## Work function and density of states near the Fermi level for a set of films with (100) faces

The work function and density of states near the Fermi level listed here for 10 films with (100) faces are calculated values (PBE, SIESTA). Structures were relaxed beforehand with PBEsol.

```
crystal        crystal structure    film  work function (eV)  DOS within 0.2 eV of the Fermi level (states/eV per atom)
NiPdSi2(100)              Pmn2_1  10.2 Å                4.55                                                      0.363
Pd2SiGe(100)                P2_1  14.8 Å                4.46                                                      0.368
CoNi2Si6(100)             I4/mmm   3.8 Å                4.44                                                      0.398
NiCu5(100)                  C2/m   6.1 Å                4.79                                                      0.483
BaPd2As2(100)             I4/mmm   6.7 Å                3.37                                                      0.530
TaNb3N4(100)                Imm2   5.9 Å                3.49                                                      0.674
TaNbN2(100)                 Imm2   4.4 Å                3.56                                                      0.881
NbWMo(100)                  Fmm2   7.9 Å                3.52                                                      0.998
Co6Ir(100)                  C2/m   4.1 Å                4.27                                                      1.004
HfTi3(100)                  Imm2   4.5 Å                2.69                                                      1.730
```

The highest density of states near the Fermi level belongs to HfTi3(100), at 1.730 states/eV per atom, and the lowest density of states near the Fermi level to NiPdSi2(100), at 0.363 states/eV per atom. On the whole, the work function is smaller for crystals whose density of states near the Fermi level is higher. The tendency fails for Co6Ir(100) compared with BaPd2As2(100). Its density of states near the Fermi level is higher (1.004 states/eV per atom against 0.530 states/eV per atom), but its work function is larger (4.27 eV against 3.37 eV). NiCu5(100) is another exception: its density of states near the Fermi level is higher than that of Pd2SiGe(100) (0.483 states/eV per atom against 0.368 states/eV per atom), yet its work function, 4.79 eV, is larger than the 4.46 eV of Pd2SiGe(100). Crystals that contain silicon (3 in the table) average 0.376 states/eV per atom in density of states near the Fermi level, while the others average 0.900 states/eV per atom.